Values of defect formation energy and gap between filled and empty levels in point defects in crystals that contain sulfur

The following table gives calculated defect formation energy and gap between filled and empty levels for 8 point defects in crystals that contain sulfur. The calculations used r2SCAN+rVV10 as implemented in VASP 6.6.1.

```
crystal    crystal structure                                               defect  defect formation energy (eV)  gap between filled and empty levels (eV)
PtSnSe2S2                 Pm  S vacancy (next to 1 Pt and 2 Sn), cell of 23 atoms                           2.1                                      0.73
TaReMo2S8               Pmm2                    Re interstitial, cell of 25 atoms                           4.4                                      0.00
WMo3Te7S                  Cm           Te vacancy (site 3 of 7), cell of 23 atoms                           3.2                                      0.04
WMoSe2S2                P3m1            W vacancy (next to 6 S), cell of 35 atoms                           5.7                                      0.07
Mo2TeS3                 P3m1                         Te vacancy, cell of 23 atoms                           1.6                                      0.23
W4Se7S                    Pm           Se vacancy (site 3 of 7), cell of 23 atoms                           3.2                                      0.50
HfPtSn2S8               P3m1     Sn-on-S antisite (site 7 of 8), cell of 36 atoms                           2.1                                      0.14
GeSnTeS                  R3m                  Ge-on-Sn antisite, cell of 28 atoms                           0.5                                      0.53
```

Where the gap between filled and empty levels is larger, the defect formation energy is usually lower. One departure from the trend concerns the Se vacancy in W4Se7S and the Sn-on-S antisite in HfPtSn2S8. The gap between filled and empty levels is 0.50 eV for the Se vacancy in W4Se7S and 0.14 eV for the Sn-on-S antisite in HfPtSn2S8, while the defect formation energy is 3.2 eV and 2.1 eV respectively, so the defect formation energy of the Se vacancy in W4Se7S is higher. A mean gap between filled and empty levels of 0.09 eV applies to the 4 crystals that contain molybdenum, while the rest average 0.47 eV. The S vacancy in PtSnSe2S2 shows the largest gap between filled and empty levels in the table (0.73 eV), while the Re interstitial in TaReMo2S8 shows the smallest gap between filled and empty levels (0.00 eV).